## Point defects in crystals that contain manganese: defect formation energy and maximum atomic spin moment

For 11 point defects in crystals that contain manganese I ran PBEsol calculations in VASP. The table shows the resulting defect formation energy and maximum atomic spin moment.

| crystal | crystal structure | defect | defect formation energy (eV) | max. spin moment of an atom (μB) |
|---|---|---|---|---|
| MnCoSb6 | C2/m | Co-on-Mn antisite, cell of 32 atoms | -0.95 | 2.2 |
| ZrTiMn2O6 | R3 | O interstitial, cell of 41 atoms | -0.35 | 4.3 |
| MnAlCu2 | Heusler | Cu-on-Mn antisite, cell of 32 atoms | -0.01 | 3.3 |
| MnCr2S4 | spinel | Cr-on-Mn antisite, cell of 28 atoms | 0.75 | 3.9 |
| Mn3Te2Se | P-3m1 | Te-on-Mn antisite (next to 6 Te), cell of 24 atoms | 1.03 | 3.9 |
| Mn2BiSbO6 | R3 | Cu interstitial, cell of 31 atoms | 2.16 | 4.0 |
| CaMn2Sb2 | P-3m1 | Sb vacancy, −2.4% biaxial strain in the (0001) plane, cell of 29 atoms | 2.77 | 3.7 |
| BaMn2As2 | I4/mmm | Ba vacancy, cell of 24 atoms | 3.19 | 3.1 |
| CsMnCl3 | R3m | Cs vacancy (site 3 of 3), cell of 29 atoms | 3.93 | 4.3 |
| MnNiSb | half-Heusler | Sb-on-Ni antisite, cell of 24 atoms | 4.23 | 3.6 |
| Cs2MnF6 | Fm-3m | Cs vacancy, cell of 35 atoms | 6.00 | 2.5 |

The defect formation energy ranges from -0.95 eV for the Co-on-Mn antisite in MnCoSb6 up to 6.00 eV for the Cs vacancy in Cs2MnF6. For these entries the maximum atomic spin moment and the defect formation energy look unrelated, at least without a clear trend one way or the other. The defects are neutral, and their energies refer to atoms exchanged with the pure elements.